Calculated Fermi velocity, density of states near the Fermi level and density of crystals of two elements

For 11 crystals of two elements, the table gives the Fermi velocity, density of states near the Fermi level and density as we calculate them with TPSS, using VASP 6.6.1.

| crystal | structure | mean Fermi velocity (×10⁵ m/s) | DOS within 0.2 eV of the Fermi level (states/eV per atom) | density (g/cm³) |
|---|---|---|---|---|
| CoS | NiAs type | 3.1 | 0.8 | 6.10 |
| WS3 | ReO3 type | 5.2 | 0.6 | 4.54 |
| NiSi2 | fluorite | 6.5 | 0.3 | 4.86 |
| GaP | NiAs type | 7.3 | 0.4 | 4.89 |
| InP | WC type | 8.3 | 0.5 | 5.57 |
| YS | rock salt | 8.8 | 0.4 | 4.77 |
| InBi | P4/mmm | 9.7 | 0.5 | 9.16 |
| CdPt | P4/mmm | 10.0 | 0.3 | 14.92 |
| AlAg | WC type | 10.1 | 0.2 | 6.81 |
| GeSn | P2/c | 10.8 | 0.4 | 6.80 |
| AgSn | CsCl type | 12.1 | 0.4 | 8.63 |

- WS3 gives the lowest density we find in this table, 4.54 g/cm³, while CdPt gives the highest density, 14.92 g/cm³.
- Crystals with a higher density mostly have a higher Fermi velocity as well.
- CoS and YS go against this tendency: CoS has the higher density (6.10 g/cm³ against 4.77 g/cm³), yet its Fermi velocity is lower, 3.1 ×10⁵ m/s against 8.8 ×10⁵ m/s.
- The tendency fails for InBi and GeSn too. Here InBi reaches the higher density (9.16 g/cm³ against 6.80 g/cm³), and yet the Fermi velocity of InBi is lower than that of GeSn, at 9.7 ×10⁵ m/s compared with 10.8 ×10⁵ m/s.